### Computed volume per atom and density of crystals of three elements

We calculated the volume per atom and density of 13 crystals of three elements with rev-vdW-DF2 in Quantum ESPRESSO, and the table collects the results. Only the mean atomic mass is taken from the formula. The other values are calculated.

| crystal | mean atomic mass (u) | volume per atom (Å³) | density (g/cm³) |
|---|---|---|---|
| GeSnSe2 (Pmc2_1) | 87.3 | 25.4 | 5.714 |
| SnPbF4 (P4/nmm) | 67.0 | 16.4 | 6.780 |
| InBN2 (P-62m) | 38.4 | 12.5 | 5.087 |
| InCuI4 (C2/m) | 114.3 | 33.5 | 5.668 |
| WMo3Te8 (P-6m2) | 124.4 | 25.6 | 8.057 |
| TiPbS3 (R3m) | 70.2 | 22.3 | 5.242 |
| TaMo3S8 (Imm2) | 60.4 | 18.2 | 5.512 |
| GeSbTe3 (R-3) | 115.4 | 32.3 | 5.927 |
| PtSnS4 (P-3m1) | 73.7 | 20.8 | 5.881 |
| TiAlW (P-6m2) | 86.2 | 15.8 | 9.090 |
| MoBr2O2 (Cc) | 57.6 | 22.7 | 4.219 |
| MoCl2O2 (Pmc2_1) | 39.8 | 24.1 | 2.744 |
| BiSCl (Pnma) | 92.2 | 25.9 | 5.919 |

- The largest volume per atom belongs to InCuI4, at 33.5 Å³. The smallest belongs to InBN2, at 12.5 Å³.
- A higher mean atomic mass tends to go with a larger volume per atom in this table.
- TiAlW and MoCl2O2 go against this tendency: TiAlW has the higher mean atomic mass (86.2 u against 39.8 u), yet its volume per atom, 15.8 Å³, is smaller than that of MoCl2O2, 24.1 Å³.
- GeSnSe2 and TiAlW show that a similar mean atomic mass need not mean a similar volume per atom. The mean atomic masses are 87.3 u and 86.2 u, the volumes per atom 25.4 Å³ and 15.8 Å³.